The Drude plasma energy and basal-plane product of resistivity and mean free path of crystals of two elements

This table lists the Drude plasma energy and basal-plane product of resistivity and mean free path of 20 crystals of two elements. All values were calculated with PBE in SIESTA. The crystal structures were relaxed beforehand, with PBEsol.

```json
[
  {"crystal": "MoSi2 (I4/mmm)", "Drude plasma energy (eV)": 2.4, "basal-plane product of resistivity and mean free path (×10⁻¹⁶ Ω m²)": 61.6},
  {"crystal": "Li3Ga2 (R-3m)", "Drude plasma energy (eV)": 5.7, "basal-plane product of resistivity and mean free path (×10⁻¹⁶ Ω m²)": 14.2},
  {"crystal": "AlCu (P4/mmm)", "Drude plasma energy (eV)": 8.1, "basal-plane product of resistivity and mean free path (×10⁻¹⁶ Ω m²)": 9.5},
  {"crystal": "TaN (NiAs type)", "Drude plasma energy (eV)": 4.9, "basal-plane product of resistivity and mean free path (×10⁻¹⁶ Ω m²)": 15.1},
  {"crystal": "CuAu (P4/mmm)", "Drude plasma energy (eV)": 8.4, "basal-plane product of resistivity and mean free path (×10⁻¹⁶ Ω m²)": 8.0},
  {"crystal": "Ti2C (R-3m)", "Drude plasma energy (eV)": 3.7, "basal-plane product of resistivity and mean free path (×10⁻¹⁶ Ω m²)": 10.5},
  {"crystal": "AlCu (P3m1)", "Drude plasma energy (eV)": 6.9, "basal-plane product of resistivity and mean free path (×10⁻¹⁶ Ω m²)": 10.3},
  {"crystal": "CuRh (P3m1)", "Drude plasma energy (eV)": 5.8, "basal-plane product of resistivity and mean free path (×10⁻¹⁶ Ω m²)": 6.6},
  {"crystal": "Y2C (R-3m)", "Drude plasma energy (eV)": 2.6, "basal-plane product of resistivity and mean free path (×10⁻¹⁶ Ω m²)": 14.3},
  {"crystal": "LaHg2 (P6/mmm)", "Drude plasma energy (eV)": 5.1, "basal-plane product of resistivity and mean free path (×10⁻¹⁶ Ω m²)": 16.8},
  {"crystal": "CaLi (CsCl type)", "Drude plasma energy (eV)": 5.5, "basal-plane product of resistivity and mean free path (×10⁻¹⁶ Ω m²)": 11.0},
  {"crystal": "IrRu (R-3m)", "Drude plasma energy (eV)": 9.9, "basal-plane product of resistivity and mean free path (×10⁻¹⁶ Ω m²)": 3.9},
  {"crystal": "AuBi (P4/mmm)", "Drude plasma energy (eV)": 8.6, "basal-plane product of resistivity and mean free path (×10⁻¹⁶ Ω m²)": 8.6},
  {"crystal": "NaHg2 (P6/mmm)", "Drude plasma energy (eV)": 6.9, "basal-plane product of resistivity and mean free path (×10⁻¹⁶ Ω m²)": 14.5},
  {"crystal": "MoC (WC type)", "Drude plasma energy (eV)": 4.3, "basal-plane product of resistivity and mean free path (×10⁻¹⁶ Ω m²)": 15.0},
  {"crystal": "WC (WC type)", "Drude plasma energy (eV)": 3.3, "basal-plane product of resistivity and mean free path (×10⁻¹⁶ Ω m²)": 24.1},
  {"crystal": "CaSi2 (R-3m)", "Drude plasma energy (eV)": 2.4, "basal-plane product of resistivity and mean free path (×10⁻¹⁶ Ω m²)": 41.8},
  {"crystal": "InBi (P4/nmm)", "Drude plasma energy (eV)": 4.1, "basal-plane product of resistivity and mean free path (×10⁻¹⁶ Ω m²)": 25.4},
  {"crystal": "WSi2 (I4/mmm)", "Drude plasma energy (eV)": 2.8, "basal-plane product of resistivity and mean free path (×10⁻¹⁶ Ω m²)": 53.7},
  {"crystal": "CuRh (P4/mmm)", "Drude plasma energy (eV)": 6.8, "basal-plane product of resistivity and mean free path (×10⁻¹⁶ Ω m²)": 4.0}
]
```

- Now compare Drude plasma energy and basal-plane product of resistivity and mean free path. Crystals with a higher Drude plasma energy mostly have a smaller basal-plane product of resistivity and mean free path. This is a tendency, not a strict rule.
- The trend does not hold for every pair. Compare LaHg2 with Ti2C. The Drude plasma energy of LaHg2 is 5.1 eV, that of Ti2C is 3.7 eV. But the basal-plane product of resistivity and mean free path of LaHg2 is larger, at 16.8 ×10⁻¹⁶ Ω m² against 10.5 ×10⁻¹⁶ Ω m².
- For MoSi2 the basal-plane product of resistivity and mean free path is 61.6 ×10⁻¹⁶ Ω m². No crystal in the table goes above that. For IrRu it is 3.9 ×10⁻¹⁶ Ω m², and none goes below.
- Now group the crystals. Take the 3 that contain silicon. Their basal-plane product of resistivity and mean free path averages 52.4 ×10⁻¹⁶ Ω m². For the rest, the average is 12.5 ×10⁻¹⁶ Ω m².